Table of Fermi velocity and density of states near the Fermi level: crystals of three elements

This table holds the Fermi velocity and density of states near the Fermi level of 14 crystals of three elements, calculated with PBEsol+D3 in GPAW 26.7.0. Structure relaxation was done earlier, with PBE. I did not calculate the mean atomic mass. It is fixed by the formula of each crystal.

| crystal | structure | mean atomic mass (u) | mean Fermi velocity (×10⁵ m/s) | DOS within 0.2 eV of the Fermi level (states/eV per atom) |
|---|---|---|---|---|
| Si2GeC | P3m1 | 35.2 | 5.068 | 0.232 |
| Cu2NF | P-4m2 | 40.0 | 3.463 | 0.334 |
| InCuO2 | P4mm | 52.6 | 4.975 | 0.360 |
| InAgO2 | P4/mmm | 63.7 | 8.554 | 0.219 |
| AlCu2Ag | Cmmm | 65.5 | 9.746 | 0.287 |
| GeSn2C | P3m1 | 80.5 | 3.971 | 0.233 |
| Cd2AsCl | R-3m | 83.8 | 5.752 | 0.212 |
| Cu2AgSn | P4/mmm | 88.4 | 10.797 | 0.306 |
| InAlSb2 | Pmm2 | 96.3 | 9.543 | 0.424 |
| Cd2BiCl | R-3m | 117.3 | 6.833 | 0.332 |
| GePb2C | P3m1 | 124.8 | 3.994 | 0.421 |
| Zn2PbBi | Pm | 136.7 | 9.419 | 0.414 |
| AlInBi2 | Pmmm | 139.9 | 9.721 | 0.444 |
| LaHgTe2 | R-3m | 148.7 | 3.325 | 0.665 |

I get the highest Fermi velocity for Cu2AgSn, at 10.797 ×10⁵ m/s, and the lowest Fermi velocity for LaHgTe2, at 3.325 ×10⁵ m/s. Set side by side, the mean atomic masses and Fermi velocities of these crystals show no clear pattern. Among the entries, 3 crystals contain silver. Their mean Fermi velocity is 9.699 ×10⁵ m/s, while the others average 6.006 ×10⁵ m/s.